The 9 films with (010) faces that contain sulfur in the following table were each treated with HSE06@PBE in GPAW 26.7.0, and the table shows the calculated electron affinity and minimum direct gap. Each crystal structure was first relaxed with PBEsol, and the calculations were then performed on the relaxed structures.

```
crystal         crystal structure                     film  electron affinity (eV)  minimum direct gap (eV)
Cd2SeS(010)                Pmc2_1                   21.9 Å                    4.46                     1.79
Ge4TeSeS2(010)                 Cm                    9.9 Å                    3.87                     1.27
Ge4Te2SeS(010)                 Cm                    8.0 Å                    3.84                     1.18
NaBiS2(010)                  Fdd2                    8.7 Å                    3.70                     1.32
Pb5SeS4(010)                 Immm                    8.9 Å                    3.34                     1.33
Ge5Te3S2(010)                  Cm                    4.0 Å                    3.31                     2.00
BaSeS(010)                     Cc                    9.6 Å                    2.64                     2.30
BaSnS2(010)                     –  12 Å, Ba at the surface                    1.68                     2.52
Cs2HfS3(010)               P2_1/m                    7.7 Å                    1.36                     3.68
```

The largest minimum direct gap here is that of Cs2HfS3(010), 3.68 eV, and the smallest is found for Ge4Te2SeS(010), 1.18 eV. The minimum direct gap and the electron affinity broadly move in opposite directions. A crystal with a larger minimum direct gap will usually have a smaller electron affinity, though not always. The trend does not hold everywhere. Compare Cd2SeS(010) and Ge4Te2SeS(010), with a minimum direct gap of 1.79 eV and 1.18 eV respectively. Although Cd2SeS(010) has the larger minimum direct gap, its electron affinity of 4.46 eV is larger than the 3.84 eV found for Ge4Te2SeS(010). For the 5 crystals that contain selenium, the mean minimum direct gap comes to 1.57 eV. For all other crystals it is 2.38 eV.